**Table of basal-plane Drude plasma energy, elastic constant C13 and elastic constant C12 for crystals of space group P4/mmm that contain palladium**

Below you'll find 10 crystals of space group P4/mmm that contain palladium with their basal-plane Drude plasma energy, elastic constant C13 and elastic constant C12. These are calculated values. The method was PBEsol, run in the unnamed code.

```
crystal  basal-plane Drude plasma energy (eV)  C13 (GPa)  C12 (GPa)
Pd4SiGe                                 5.629     130.84        175
Zn2CuPd                                 7.825     145.21        149
InAu2Pd                                 6.847     141.52        145
AuPd                                    6.795     173.43        139
Pd2SiGe                                 6.718     117.59        128
ZnPd                                    6.224     153.01        108
AuPdSn4                                 6.686      73.94         87
La2CuPd                                 5.099      54.82         58
Y3Zn2Pd                                 3.992      56.11         58
In2Pd                                   6.699      76.30         55
```

Crystals with a higher elastic constant C13 mostly have a higher elastic constant C12 as well. It is a tendency, not a strict rule. AuPd and Pd4SiGe go against this. AuPd has the higher elastic constant C13, 173.43 GPa against 130.84 GPa. Yet its elastic constant C12 is lower, 139 GPa against 175 GPa. The elastic constant C13 of AuPd is the highest here, 173.43 GPa. The elastic constant C13 of La2CuPd is the lowest, 54.82 GPa.